**Calculated lattice parameter a, birefringence and estimated Vickers hardness of crystals of space group R3m that contain phosphorus**

The lattice parameter a, birefringence and estimated Vickers hardness of 6 crystals of space group R3m that contain phosphorus were computed at the PBEsol level with the unnamed code. The table below gives the results.

```
crystal     a (Å)  birefringence, extraordinary less ordinary index  estimated Vickers hardness (GPa)
Al4GaP5     3.864                                           -0.0090                               7.1
Al3Ga2AsP4  3.889                                           -0.0045                               7.1
Al4GaAsP4   3.892                                           -0.0088                               6.9
Al2AsP      3.939                                            0.0000                               6.4
Al5As3P2    3.954                                            0.0000                               6.3
Al3In2AsP4  4.012                                            0.0335                               5.7
```

A larger lattice parameter a tended to go with a higher birefringence. Against this, Al4GaAsP4 had a larger lattice parameter a than Al3Ga2AsP4 (3.892 Å and 3.889 Å), while its birefringence was lower (-0.0088 and -0.0045).

For the 3 entries that contain gallium, the mean birefringence came to -0.0074. For the others it came to 0.0112. The birefringence was highest for Al3In2AsP4, with 0.0335, and lowest for Al4GaP5, with -0.0090.

Not all of these crystals are necessarily obtainable in practice, and some are purely hypothetical. Calculations of this kind did not settle that question.